### Table of bulk modulus and heat capacity at 300 K: crystals of space group P-4m2

For 12 crystals of space group P-4m2, bulk modulus and heat capacity at 300 K were calculated with PBEsol, using VASP. The table gives the results.

| crystal | bulk modulus (GPa) | isobaric heat capacity at 300 K (J/(K·mol of atoms)) |
|---|---|---|
| GaIn3N4 | 145 | 19.3 |
| Zn2SO | 103 | 21.7 |
| Al2PN | 125 | 19.0 |
| Ga3AlAs4 | 70 | 23.0 |
| GaInP2 | 75 | 22.3 |
| MgZnO2 | 133 | 19.2 |
| MgZnTe2 | 43 | 23.8 |
| AlInAs2 | 64 | 23.0 |
| Cd3HgTe4 | 42 | 24.5 |
| Al3InSb4 | 51 | 23.2 |
| AlBAs2 | 96 | 20.5 |
| HgCdSe2 | 52 | 24.2 |

Of all entries, GaIn3N4 shows the highest bulk modulus (145 GPa) and Cd3HgTe4 the lowest (42 GPa). Heat capacity at 300 K and bulk modulus tend to move in opposite directions. A higher heat capacity at 300 K usually comes with a lower bulk modulus. GaIn3N4 and Al2PN go against this. GaIn3N4 has the higher heat capacity at 300 K (19.3 J/(K·mol of atoms) against 19.0 J/(K·mol of atoms)), yet its bulk modulus is higher: 145 GPa against 125 GPa.